All values below are calculated results, not measurements: density of states near the Fermi level, work function and mean nearest-neighbour distance of 21 films with (0001) faces, obtained with PBEsol using GPAW 26.7.0.

```json
[
  {"crystal": "HfTi3(0001)", "crystal structure": "P6_3/mmc", "film": "4.7 Å", "DOS within 0.2 eV of the Fermi level (states/eV per atom)": 1.56, "work function (eV)": 4.03, "mean nearest-neighbour distance (Å)": 2.66},
  {"crystal": "Ti3In(0001)", "crystal structure": "P6_3/mmc", "film": "4.7 Å", "DOS within 0.2 eV of the Fermi level (states/eV per atom)": 2.21, "work function (eV)": 4.34, "mean nearest-neighbour distance (Å)": 2.70},
  {"crystal": "YAl3(0001)", "crystal structure": "P6_3/mmc", "film": "4.6 Å", "DOS within 0.2 eV of the Fermi level (states/eV per atom)": 0.39, "work function (eV)": 3.67, "mean nearest-neighbour distance (Å)": 2.75},
  {"crystal": "Mg3Mn3Ir2(0001)", "crystal structure": "–", "film": "8 Å, Mg at the surface", "DOS within 0.2 eV of the Fermi level (states/eV per atom)": 1.02, "work function (eV)": 4.23, "mean nearest-neighbour distance (Å)": 2.44},
  {"crystal": "Al3Cu2(0001)", "crystal structure": "–", "film": "10 Å, Al at the surface", "DOS within 0.2 eV of the Fermi level (states/eV per atom)": 0.37, "work function (eV)": 4.27, "mean nearest-neighbour distance (Å)": 2.49},
  {"crystal": "Co(0001)", "crystal structure": "–", "film": "8 Å, Co at the surface", "DOS within 0.2 eV of the Fermi level (states/eV per atom)": 0.79, "work function (eV)": 5.13, "mean nearest-neighbour distance (Å)": 2.40},
  {"crystal": "CuS(0001)", "crystal structure": "P6_3/mmc", "film": "13.5 Å", "DOS within 0.2 eV of the Fermi level (states/eV per atom)": 0.22, "work function (eV)": 3.77, "mean nearest-neighbour distance (Å)": 2.19},
  {"crystal": "Zn(0001)", "crystal structure": "hcp", "film": "12.0 Å", "DOS within 0.2 eV of the Fermi level (states/eV per atom)": 0.16, "work function (eV)": 4.17, "mean nearest-neighbour distance (Å)": 2.61},
  {"crystal": "CuAu2(0001)", "crystal structure": "P-3m1", "film": "6.6 Å", "DOS within 0.2 eV of the Fermi level (states/eV per atom)": 0.31, "work function (eV)": 4.90, "mean nearest-neighbour distance (Å)": 2.66},
  {"crystal": "CrMo2Sn6(0001)", "crystal structure": "–", "film": "7 Å, Mo at the surface", "DOS within 0.2 eV of the Fermi level (states/eV per atom)": 0.85, "work function (eV)": 4.37, "mean nearest-neighbour distance (Å)": 2.80},
  {"crystal": "Fe3Ge(0001)", "crystal structure": "P6_3/mmc", "film": "4.2 Å", "DOS within 0.2 eV of the Fermi level (states/eV per atom)": 1.12, "work function (eV)": 4.83, "mean nearest-neighbour distance (Å)": 2.45},
  {"crystal": "Ga3Pt2(0001)", "crystal structure": "P-3m1", "film": "15.6 Å", "DOS within 0.2 eV of the Fermi level (states/eV per atom)": 0.21, "work function (eV)": 4.39, "mean nearest-neighbour distance (Å)": 2.56},
  {"crystal": "TiTa2(0001)", "crystal structure": "P-3m1", "film": "14.1 Å", "DOS within 0.2 eV of the Fermi level (states/eV per atom)": 1.67, "work function (eV)": 3.92, "mean nearest-neighbour distance (Å)": 2.70},
  {"crystal": "TaGe2(0001)", "crystal structure": "–", "film": "9 Å, Ta at the surface", "DOS within 0.2 eV of the Fermi level (states/eV per atom)": 0.68, "work function (eV)": 4.40, "mean nearest-neighbour distance (Å)": 2.61},
  {"crystal": "WMoSi4(0001)", "crystal structure": "–", "film": "9 Å, Mo at the surface", "DOS within 0.2 eV of the Fermi level (states/eV per atom)": 0.48, "work function (eV)": 4.27, "mean nearest-neighbour distance (Å)": 2.48},
  {"crystal": "Pd(0001)", "crystal structure": "P6_3/mmc", "film": "15.8 Å", "DOS within 0.2 eV of the Fermi level (states/eV per atom)": 2.24, "work function (eV)": 5.39, "mean nearest-neighbour distance (Å)": 2.74},
  {"crystal": "Ti3Ta2(0001)", "crystal structure": "–", "film": "12 Å, Ta at the surface", "DOS within 0.2 eV of the Fermi level (states/eV per atom)": 1.63, "work function (eV)": 4.99, "mean nearest-neighbour distance (Å)": 2.85},
  {"crystal": "NbSi2(0001)", "crystal structure": "P6_222", "film": "6.6 Å", "DOS within 0.2 eV of the Fermi level (states/eV per atom)": 0.89, "work function (eV)": 4.14, "mean nearest-neighbour distance (Å)": 2.58},
  {"crystal": "ZnAlGa(0001)", "crystal structure": "R-3m", "film": "20.6 Å", "DOS within 0.2 eV of the Fermi level (states/eV per atom)": 0.31, "work function (eV)": 4.25, "mean nearest-neighbour distance (Å)": 2.56},
  {"crystal": "Ge(0001)", "crystal structure": "P6_3/mmc", "film": "7.4 Å", "DOS within 0.2 eV of the Fermi level (states/eV per atom)": 0.49, "work function (eV)": 3.88, "mean nearest-neighbour distance (Å)": 2.77},
  {"crystal": "Ag(0001)", "crystal structure": "–", "film": "10 Å, Ag at the surface", "DOS within 0.2 eV of the Fermi level (states/eV per atom)": 0.30, "work function (eV)": 4.56, "mean nearest-neighbour distance (Å)": 2.85}
]
```

Sorted by density of states near the Fermi level, the mean nearest-neighbour distance values are scattered without a clear pattern.